Results for crystals that contain niobium: volume per atom, product of resistivity and mean free path and density

Below are 8 crystals that contain niobium with their volume per atom, product of resistivity and mean free path and density. All values were calculated with r2SCAN in the unnamed code.

<table>
<tr><th>crystal</th><th>volume per atom (Å³)</th><th>resistivity × mean free path (×10⁻¹⁶ Ω m²)</th><th>density (g/cm³)</th></tr>
<tr><td>Ta3Nb (Fm-3m)</td><td>18.04</td><td>4.3</td><td>14.63</td></tr>
<tr><td>NbPd2 (Immm)</td><td>15.57</td><td>8.5</td><td>10.87</td></tr>
<tr><td>TaNb2CN2 (Amm2)</td><td>11.03</td><td>13.5</td><td>10.21</td></tr>
<tr><td>Nb2Mo (I4/mmm)</td><td>17.12</td><td>6.3</td><td>9.11</td></tr>
<tr><td>Nb2VCN2 (Amm2)</td><td>10.31</td><td>14.2</td><td>7.43</td></tr>
<tr><td>TiNb2CN2 (Amm2)</td><td>10.74</td><td>10.4</td><td>7.06</td></tr>
<tr><td>NbNi2Si2 (I4/mmm)</td><td>12.76</td><td>14.6</td><td>6.93</td></tr>
<tr><td>NbSiC2 (R3m)</td><td>12.30</td><td>14.5</td><td>4.89</td></tr>
</table>

- The product of resistivity and mean free path ranges from 4.3 ×10⁻¹⁶ Ω m² for Ta3Nb up to 14.6 ×10⁻¹⁶ Ω m² for NbNi2Si2.
- Broadly, the higher the density, the smaller the product of resistivity and mean free path, though the rule is not strict.
- Take NbPd2 and Nb2Mo, which do not fit: the density of NbPd2 is higher (10.87 g/cm³, against 9.11 g/cm³ for Nb2Mo), whilst its product of resistivity and mean free path is larger (8.5 ×10⁻¹⁶ Ω m², against 6.3 ×10⁻¹⁶ Ω m²).
- If you take the 4 crystals that contain carbon, their mean product of resistivity and mean free path comes to 13.2 ×10⁻¹⁶ Ω m², against 8.4 ×10⁻¹⁶ Ω m² for the remainder.
- With a density of 7.06 g/cm³, TiNb2CN2 is very close to NbNi2Si2 at 6.93 g/cm³. Their product of resistivity and mean free path is another matter, at 10.4 ×10⁻¹⁶ Ω m² and 14.6 ×10⁻¹⁶ Ω m² respectively.